For 9 crystals that contain silicon, the table reports the minimum direct gaps. These are calculated values: VASP was used with HSEsol throughout. The geometries were not relaxed with the method used for the values here, but with LDA. Please keep in mind that the mean atomic mass follows from the formula alone and did not come out of the calculations.

```
crystal        structure  mean atomic mass (u)  minimum direct gap (eV)
SiO2            P4_12_12                 20.03                    7.565
SiO2              C222_1                 20.03                    7.486
SiO2              P3_121                 20.03                    8.051
Si7PbC8             P3m1                 31.24                    1.881
Sc4ZrHfSi2O14         Cm                 33.17                    6.678
YTaSi2O8           I-4m2                 37.83                    5.378
Y4ZrHfSi2O14          Cm                 41.16                    6.329
Hf2SiGeO8            I-4                 48.81                    6.559
Si3Sn               P3m1                 50.74                    0.690
```

The largest minimum direct gap in the table belongs to SiO2 (P3_121), at 8.051 eV. The smallest belongs to Si3Sn, at 0.690 eV. Crystals with a higher mean atomic mass mostly have a smaller minimum direct gap, though not in every case. Hf2SiGeO8 and Si7PbC8 go against this tendency. The mean atomic mass of Hf2SiGeO8 (48.81 u) is higher than that of Si7PbC8 (31.24 u), yet its minimum direct gap (6.559 eV) is larger than the minimum direct gap of Si7PbC8 (1.881 eV). Calculations of this kind do not show whether all of these crystals can be made, and some of them exist only on paper.